Crystals of space group P3m1 that contain carbon, with calculated mean nearest-neighbour distances

Values of mean nearest-neighbour distances for 7 crystals of space group P3m1 that contain carbon. They were calculated in CP2K with PBE+D3. The mean atomic mass is given for reference. It follows directly from the formula.

| crystal | mean atomic mass (u) | mean nearest-neighbour distance (Å) |
|---|---|---|
| GePbCS | 81 | 2.3112 |
| Si9Ge2C | 34 | 2.2604 |
| Sn2PbC3 | 80 | 2.2092 |
| Si2GeSnC2 | 45 | 1.9963 |
| Si5SnC6 | 28 | 1.8990 |
| Si7SnC8 | 26 | 1.8978 |
| SiC3 | 16 | 1.6487 |

The mean nearest-neighbour distance follows the mean atomic mass in most cases. A higher mean atomic mass tends to mean a larger mean nearest-neighbour distance. Compare Sn2PbC3 with Si9Ge2C. Sn2PbC3 has the higher mean atomic mass (80 u against 34 u), but its mean nearest-neighbour distance is smaller (2.2092 Å against 2.2604 Å). Mean nearest-neighbour distance ranges from 1.6487 Å for SiC3 to 2.3112 Å for GePbCS.